### Calculated electron affinity, minimum direct gap and ionisation energy of films that contain tellurium

This table collects 11 films that contain tellurium together with their electron affinity, minimum direct gap and ionisation energy. The values come from calculations with HSE06, run in VASP 6.6.1. Before these calculations, the crystal structures had been relaxed with a different method, PBEsol.

```
crystal,crystal structure,film,electron affinity (eV),minimum direct gap (eV),ionisation energy (eV)
CaMgTe2(11-20),P3m1,7.1 Å,2.580,3.261,5.819
Ge4SnTe4S(11-20),R3m,4.2 Å,3.740,1.117,4.858
Hg3Te2Se(11-20),P3m1,9.1 Å,4.213,1.241,5.454
HgTe(110),zinc blende,11.5 Å,4.230,1.007,5.237
Zn2CdTe2Se(11-20),P3m1,6.4 Å,3.416,2.601,5.914
GeSnTeS(11-20),R3m,6.2 Å,3.997,0.789,4.663
Zn5TeSeS3(100),Imm2,3.9 Å,2.804,2.775,5.579
Sn2TeS(010),Cm,8.5 Å,3.627,1.198,4.750
ZnBe3Cd2Te3Se3(10-10),P31m,12.2 Å,3.266,2.682,5.948
LiScTe2(11-20),R3m,4.6 Å,3.506,2.626,6.130
CdHgTeS(11-20),–,"9 Å, S at the surface",4.591,1.267,5.858
```

Crystals with a larger minimum direct gap mostly have a smaller electron affinity. Here is one case that does not fit: the minimum direct gap is 1.267 eV for CdHgTeS(11-20) and 1.117 eV for Ge4SnTe4S(11-20), while the electron affinity is 4.591 eV for CdHgTeS(11-20) and 3.740 eV for Ge4SnTe4S(11-20), so CdHgTeS(11-20) has the larger electron affinity of the two. If you take only the 3 crystals that contain mercury, their electron affinity averages 4.345 eV, compared with 3.367 eV for the rest.